**Computed values of effective hole mass and density for crystals that contain carbon**

The table lists the effective hole mass and density of 7 crystals that contain carbon, calculated with PBEsol in VASP 6.6.1.

```
crystal	structure	hole mass (mₑ)	density (g/cm³)
Si3GePb2C6	P31m	0.4	6.89
CaCd2C3N6	C2/m	1.3	3.96
CdCS3	R-3c	0.9	3.74
Si5GeC6	Cm	0.5	3.72
Cs2LiIrC6N6	Fm-3m	2.2	3.38
SrCaC2O6	R-3	2.5	3.12
CaCO3	R-3c	2.5	2.72
```

The highest and lowest values of the density are those of Si3GePb2C6 (6.89 g/cm³) and CaCO3 (2.72 g/cm³). Where the density is higher, the effective hole mass is mostly smaller. CaCd2C3N6 departs from this tendency: its density is higher than that of Si5GeC6 (3.96 g/cm³ against 3.72 g/cm³), yet its effective hole mass is larger (1.3 mₑ against 0.5 mₑ).